Computed Debye temperature and formation energy for crystals of three elements

This table gives calculated Debye temperature and formation energy for 9 crystals of three elements. The calculations used PET-MAD-S 1.6 and were run in UPET.

```
crystal              elastic Debye temperature (K)  formation energy (eV/atom)
Cs4RbF5 (C2/m)                               179.3                     -2.8798
Y2Sc3N5 (C2/m)                               738.9                     -2.0789
Mg6SeS5 (P31m)                               340.5                     -1.6433
Ca2Sn5Pb (Pmmm)                              165.8                     -0.3595
CuAu2Sn3 (P6_3/mmc)                          182.8                     -0.0872
BaHfZn2 (P4/mmm)                             207.1                     -0.0833
GaInBi2 (P3m1)                               160.6                     -0.0305
Ga2In3N5 (C2/m)                              517.7                      0.0123
Al4CuW (Cmme)                                250.0                      0.0471
```

There is no obvious link between the formation energy and the Debye temperature here.